**Films that contain tungsten: mean nearest-neighbour distance and surface energy**

This table lists the mean nearest-neighbour distance and surface energy of 13 films that contain tungsten. We calculate all values with EAM in LAMMPS.

```
crystal       crystal structure    film  mean nearest-neighbour distance (Å)  surface energy (J/m²)
Cu5W(10-10)              P6_322   7.7 Å                                 2.49                   2.06
AgW4(010)                  Fmmm   8.9 Å                                 2.73                   2.13
Ta2WMo(010)                Immm   9.2 Å                                 2.75                   2.20
TiW4(010)                  Fmmm   9.0 Å                                 2.74                   2.30
Ta2WMo2(100)               C2/m  13.1 Å                                 2.73                   2.38
W3Mo(010)                P2_1/m   8.9 Å                                 2.71                   2.46
ReW2(001)                  Fmmm  13.2 Å                                 2.68                   2.50
Ta3WMo2(010)               Amm2   8.0 Å                                 2.74                   2.52
W3Mo4(001)                 C2/m   5.2 Å                                 2.67                   2.57
TaWMo(100)                 I4mm   4.8 Å                                 2.73                   2.64
AgW2(001)                  Fmmm  20.8 Å                                 2.74                   3.07
W2Mo5(100)                 C2/m  14.0 Å                                 2.69                   3.17
TaW5(100)                  P2/m   8.2 Å                                 2.68                   3.18
```

At 3.18 J/m², the surface energy of TaW5(100) is the highest in the table. Cu5W(10-10) sits at the other end with 2.06 J/m². Across these crystals, the surface energy and the mean nearest-neighbour distance do not relate in any obvious pattern.